**Results for crystals that contain magnesium: band gaps**

The band gaps of 15 crystals that contain magnesium were computed at the r2SCAN level with GPAW. The table below collects the results. The crystal structures had been relaxed with PBE before these calculations. The mean atomic mass was not a result of the calculations. It followed directly from the formula.

| crystal | structure | mean atomic mass (u) | band gap (eV) |
|---|---|---|---|
| Sr2CaMgF8 | I4/mmm | 33 | 6.876 |
| SrMgF4 | P4/mmm | 31 | 6.402 |
| MgS | P6_3mc | 28 | 4.061 |
| MgSiN2 | I-42d | 20 | 4.039 |
| MgTe | wurtzite | 76 | 3.079 |
| MgSnO2 | P2_1/m | 44 | 2.286 |
| MgZnO2 | Pmn2_1 | 30 | 2.212 |
| Mg2GeSnO4 | Pm | 38 | 2.019 |
| MgCdCo4O8 | F-43m | 36 | 1.540 |
| MgRh2O4 | spinel | 42 | 1.496 |
| BaMg2Bi2 | P-3m1 | 121 | 1.052 |
| K2Mg2SbP | P3m1 | 47 | 0.437 |
| Li2Mg | I4/mmm | 13 | 0.000 |
| Li3Mg2 | C2/m | 14 | 0.000 |
| MgSiP2 | R-3m | 29 | 0.000 |

In these results, mean atomic mass and band gap did not appear to be related in any clear way.

The calculations did not settle whether every crystal listed can be made. Some are known only on paper.